Calculated elastic constant C44, transverse speed of sound, Young's modulus and bulk modulus of crystals that contain rhodium

For 11 crystals that contain rhodium, the table reports the elastic constant C44, transverse speed of sound, Young's modulus and bulk modulus. All entries come from PET-OMat-S calculations that we run in UPET.

| crystal | structure | C44 (GPa) | transverse speed of sound (km/s) | Young's modulus (GPa) | bulk modulus (GPa) |
|---|---|---|---|---|---|
| VRh3 | Cu3Au type | 191.4 | 3.733 | 377 | 245 |
| Co2RhW | P4/mmm | 178.6 | 3.189 | 345 | 254 |
| NiRhRu2 | P3m1 | 92.9 | 3.215 | 306 | 250 |
| TaMnAlRh | F-43m | 114.3 | 3.313 | 298 | 210 |
| CoRh | P-3m1 | 97.4 | 3.306 | 294 | 215 |
| ZnRh | CsCl type | 95.8 | 2.604 | 181 | 166 |
| Al5RhW2 | P4/mmm | 71.6 | 2.861 | 178 | 158 |
| AlRh | NiAs type | 61.0 | 2.945 | 174 | 162 |
| ScRh | CsCl type | 53.6 | 3.022 | 171 | 135 |
| Al2NiRh | P3m1 | 58.8 | 3.148 | 167 | 141 |
| AlRh | P3m1 | 35.3 | 2.822 | 154 | 139 |

The Young's modulus and the bulk modulus follow a common trend: where the Young's modulus is higher, the bulk modulus is usually higher too. VRh3 and Co2RhW illustrate a departure: the Young's modulus is 377 GPa for VRh3 and 345 GPa for Co2RhW, but the bulk modulus of VRh3 (245 GPa) is lower than that of Co2RhW (254 GPa). For the 5 entries that contain aluminium, the average bulk modulus comes to 162 GPa, while the remaining entries average 211 GPa.